### Crystals of space group P3m1: minimum direct gap, effective hole mass and effective electron mass

The following 11 crystals of space group P3m1 were calculated with mBJ in VASP, and the table reports their minimum direct gap, effective hole mass and effective electron mass. The geometries were taken from an earlier relaxation performed with r2SCAN. Of the quantities listed, the mean atomic mass is the one determined by the formula and not by the calculations.

| crystal | mean atomic mass (u) | minimum direct gap (eV) | hole mass (mₑ) | electron mass (mₑ) |
|---|---|---|---|---|
| MgCdHgSe3 | 96 | 1.3 | 0.34 | 0.148 |
| Mg4TeSe3 | 58 | 2.9 | 0.63 | 0.269 |
| Ga2BSbAs2 | 70 | 1.3 | 0.20 | 0.224 |
| Zn4CdS5 | 53 | 2.8 | 0.88 | 0.390 |
| CdZnS2 | 60 | 2.6 | 0.85 | 0.297 |
| Cd4Te2SeS | 102 | 1.3 | 0.42 | 0.183 |
| ZnHgTeS | 106 | 0.4 | 0.20 | 0.103 |
| Mg2Hg2SeS3 | 78 | 1.5 | 0.50 | 0.221 |
| Mg4Te2SeS | 58 | 2.9 | 0.66 | 0.296 |
| Mg2ZnO3 | 27 | 3.8 | 1.43 | 0.452 |
| Sc2InBN4 | 34 | 1.7 | 0.76 | 0.357 |

There is a general tendency for the mean atomic mass to decrease as the minimum direct gap increases, with some departures from it. A case that does not fit is the comparison of Mg4TeSe3 (minimum direct gap 2.9 eV, mean atomic mass 58 u) with Sc2InBN4 (minimum direct gap 1.7 eV, mean atomic mass 34 u), where the larger minimum direct gap is accompanied by a higher mean atomic mass. The minimum direct gap is largest for Mg2ZnO3 and smallest for ZnHgTeS, with values of 3.8 eV and 0.4 eV respectively.